# Electron affinity, minimum direct gap and ionisation energy of sheets that contain tellurium

Here you will find 7 sheets that contain tellurium, each with its electron affinity, minimum direct gap and ionisation energy as calculated in the unnamed plane-wave code at the r2SCAN+D3(BJ)-ATM level.

| crystal | form | electron affinity (eV) | minimum direct gap (eV) | ionisation energy (eV) |
|---|---|---|---|---|
| CdMoTeO6 | single layer | 4.684 | 3.715 | 8.3 |
| Y2Te2Se | turned 180°, Te over Te | 4.917 | 1.844 | 6.2 |
| GeBiTe3 | single layer | 4.100 | 1.722 | 5.5 |
| ScSbTe3 | 3 layers | 4.850 | 0.926 | 5.4 |
| MoTeSe | 3 layers | 3.911 | 1.275 | 5.1 |
| HfTeSe | single layer | 4.720 | 1.002 | 5.0 |
| GeSbTe3 | 2 layers | 4.201 | 0.957 | 4.9 |

The minimum direct gap mostly rises along with the ionisation energy. ScSbTe3 does not fit this tendency. Its ionisation energy is higher than that of HfTeSe (5.4 eV against 5.0 eV), yet its minimum direct gap is smaller (0.926 eV against 1.002 eV). The ionisation energy ranges from 4.9 eV for GeSbTe3 up to 8.3 eV for CdMoTeO6.